# Calculated density and lattice parameter a for crystals with the rock-salt structure

The table lists density and lattice parameter a for 8 crystals with the rock-salt structure. All values were calculated with B3LYP in VASP.

```
crystal  density (g/cm³)  a (Å)
KCl                 1.89  6.403
KBr                 2.58  6.742
BaS                 4.05  6.523
SrO                 4.87  5.209
BeTe                5.63  5.442
GaAs                5.92  5.454
CdSe                6.49  5.809
HfB                10.96  4.859
```

Crystals with a larger lattice parameter a tend to have a lower density. Compare CdSe with SrO. The lattice parameter a is 5.809 Å for CdSe and 5.209 Å for SrO. The density is 6.49 g/cm³ and 4.87 g/cm³. So CdSe has the larger lattice parameter a and yet the higher density. KBr has the largest lattice parameter a in the table, 6.742 Å. HfB has the smallest lattice parameter a, 4.859 Å.